With AM05 in Elk 10.4.9, the density of states near the Fermi level and Fermi velocity were calculated for 8 crystals of the Cu3Au type, and the table collects the results. All structures used here had previously been relaxed with PBEsol. The mean atomic mass is not a result of the calculations but follows from the formula.

```
crystal  mean atomic mass (u)  DOS within 0.2 eV of the Fermi level (states/eV per atom)  mean Fermi velocity (×10⁵ m/s)
Sc3In                      62                                                        1.8                           1.818
Fe3Au                      91                                                        1.0                           3.600
FeNi3                      58                                                        0.7                           2.951
LuPd3                     124                                                        0.6                           3.864
TiPd3                      92                                                        0.6                           2.045
Cd3Pd                     111                                                        0.3                          12.174
InAg3                     110                                                        0.3                          12.455
Cu3Sn                      77                                                        0.3                          10.871
```

On the whole, the Fermi velocity falls as the density of states near the Fermi level rises, though not in every case. The tendency does not hold for Fe3Au and TiPd3: the density of states near the Fermi level of Fe3Au is higher (1.0 states/eV per atom against 0.6 states/eV per atom), but its Fermi velocity, 3.600 ×10⁵ m/s, is higher than that of TiPd3, 2.045 ×10⁵ m/s.